# Sheets that contain selenium: minimum direct gap, effective electron mass and effective hole mass

The minimum direct gap, effective electron mass and effective hole mass shown for these 11 sheets that contain selenium come from PBE+D3(BJ) calculations run in CP2K.

\begin{tabular}{lrrrr}
\hline
crystal & form & minimum direct gap (eV) & electron mass (mₑ) & hole mass (mₑ) \\
\hline
Sb6Te6Se2S & 2 layers & 0.42 & 0.106 & 0.316 \\
GaInTeSe & 3 layers & 0.71 & 0.151 & 1.334 \\
AlGaIn2Te2Se2 & 2 layers & 0.87 & 0.182 & 1.645 \\
GaIn3Se4 & 2 layers & 1.09 & 0.149 & 2.072 \\
GaSe & 4 layers & 1.11 & 0.129 & 1.750 \\
BiSb3Te2Se4 & single layer & 1.12 & 0.106 & 0.679 \\
SnSeS & 2 layers & 1.14 & 0.343 & 0.485 \\
GaIn3Te2Se2 & single layer & 1.23 & 0.177 & 0.281 \\
Al2TeSe & 3 layers & 1.24 & 0.411 & 3.672 \\
Ga2TeSe & 2 layers & 1.31 & 0.255 & 0.711 \\
In4TeSe2S & single layer & 1.43 & 0.198 & 0.284 \\
\hline
\end{tabular}

A near match in minimum direct gap (1.12 eV for BiSb3Te2Se4, 1.14 eV for SnSeS) comes with a clear gap in effective electron mass (0.106 mₑ against 0.343 mₑ). Where the minimum direct gap is larger, the effective electron mass is usually larger as well. Compared with GaInTeSe, BiSb3Te2Se4 has the larger minimum direct gap (1.12 eV against 0.71 eV) and still the smaller effective electron mass (0.106 mₑ against 0.151 mₑ).